**Calculated volume per atom, formation energy and density of states near the Fermi level for crystals of space group I-4m2**

The volume per atom, formation energy and density of states near the Fermi level given here for 6 crystals of space group I-4m2 were obtained by calculation, using PBEsol as implemented in VASP 6.6.1.

| crystal | volume per atom (Å³) | formation energy (eV/atom) | DOS within 0.2 eV of the Fermi level (states/eV per atom) |
|---|---|---|---|
| TaCoNiSi2 | 12.488 | −0.5598 | 0.642 |
| Ag2PdSnO4 | 12.647 | −0.5416 | 0.315 |
| Mo3Ge5Sn2 | 22.977 | 0.5444 | 0.803 |
| BaSrSi4 | 23.448 | −0.4020 | 0.291 |
| HfMoN | 13.105 | −0.9138 | 0.485 |
| HfTaNiSi2 | 15.475 | −0.4212 | 0.864 |

Comparing the density of states near the Fermi level with the formation energy across the table, no clear pattern appears. The highest density of states near the Fermi level in the table belongs to HfTaNiSi2, at 0.864 states/eV per atom. The lowest belongs to BaSrSi4, at 0.291 states/eV per atom.